**Films with (0001) faces: work function and density of states near the Fermi level**

For 19 films with (0001) faces we calculated the work function and density of states near the Fermi level with LDA, using SIESTA 5.4.2. The results are collected in the table below. The geometries were taken from earlier relaxations performed with PBEsol.

| crystal | crystal structure | film | work function (eV) | DOS within 0.2 eV of the Fermi level (states/eV per atom) |
|---|---|---|---|---|
| Fe2Co3(0001) | – | 10 Å, Fe at the surface | 5.16 | 1.226 |
| Y(0001) | hcp | 13.9 Å | 2.73 | 2.145 |
| NiPdPt(0001) | – | 13 Å, Pd at the surface | 5.45 | 1.723 |
| Pt2Bi3Sb(0001) | R-3 | 11.9 Å | 4.25 | 0.614 |
| Mn3Sn(0001) | P6_3/mmc | 4.2 Å | 4.63 | 1.624 |
| TiW2(0001) | CdI2 type | 13.7 Å | 3.80 | 0.967 |
| VGe2(0001) | P6_222 | 8.8 Å | 4.35 | 0.862 |
| Fe2Ni(0001) | CdI2 type | 12.1 Å | 3.86 | 1.282 |
| MgAl2(0001) | CdI2 type | 14.3 Å | 4.05 | 0.405 |
| TaAlSi(0001) | – | 9 Å, Al at the surface | 4.12 | 0.547 |
| NbSi2(0001) | P6_222 | 8.8 Å | 4.07 | 0.777 |
| AgAuPd(0001) | – | 14 Å, Pd at the surface | 5.59 | 0.456 |
| NiPt2(0001) | – | 13 Å, Pt at the surface | 5.87 | 1.645 |
| Li3Ga2(0001) | R-3m | 13.8 Å | 4.31 | 0.404 |
| RhRu(0001) | – | 9 Å, Rh at the surface | 5.36 | 1.212 |
| TaSi2(0001) | P6_222 | 8.7 Å | 4.29 | 0.738 |
| VSi2(0001) | P6_222 | 4.2 Å | 4.35 | 0.772 |
| IrRu(0001) | – | 9 Å, Ir at the surface | 5.56 | 0.917 |
| NiPtIr(0001) | – | 13 Å, Ir at the surface | 5.80 | 1.746 |

We find no evident correlation between the density of states near the Fermi level and the work function across these crystals. Of the crystals considered, NiPt2(0001) has the largest work function, at 5.87 eV, whereas Y(0001), at 2.73 eV, has the smallest. The 4 crystals that contain platinum have a mean work function of 5.34 eV, compared with 4.42 eV for the remainder.